**Table of surface energy and mean nearest-neighbour distance for a set of films that contain silicon**

Calculations with PET-MAD-S 1.6 in UPET 0.3.1 have now been completed for 11 films that contain silicon, and the table presents the resulting surface energy and mean nearest-neighbour distance.

| crystal | crystal structure | film | surface energy (J/m²) | mean nearest-neighbour distance (Å) |
|---|---|---|---|---|
| SiGeO4(001) | P2_1 | 21.4 Å | 1.70 | 1.6456 |
| HfSiO4(110) | I4_1/amd | 7.0 Å | 1.53 | 1.7152 |
| MoSiC2(11-20) | P6_3mc | 6.2 Å | 1.96 | 1.8687 |
| Si4GeC(11-20) | P3m1 | 7.3 Å | 1.32 | 2.1032 |
| CdAg2SiS4(100) | I-42m | 8.3 Å | 0.80 | 2.2471 |
| PdPtSi2(100) | Pmn2_1 | 5.3 Å | 1.51 | 2.3943 |
| Pt2SiSn(100) | Pmn2_1 | 7.2 Å | 1.32 | 2.4415 |
| TiSi(010) | Pnma | 5.4 Å | 2.05 | 2.4451 |
| LaCu2Si2(100) | I4/mmm | 8.3 Å | 1.44 | 2.4992 |
| SrPtSi(001) | P2_13 | 9.7 Å | 1.15 | 2.5677 |
| ScAuSi(11-20) | P-6m2 | 8.4 Å | 1.54 | 2.5913 |

The values of surface energy are bounded by those of TiSi(010) and CdAg2SiS4(100), at 2.05 J/m² and 0.80 J/m² respectively. For these crystals, mean nearest-neighbour distance and surface energy appear to vary independently of each other. An almost identical mean nearest-neighbour distance, 2.4415 Å for Pt2SiSn(100) and 2.4451 Å for TiSi(010), does not lead to a similar surface energy. The values are 1.32 J/m² and 2.05 J/m².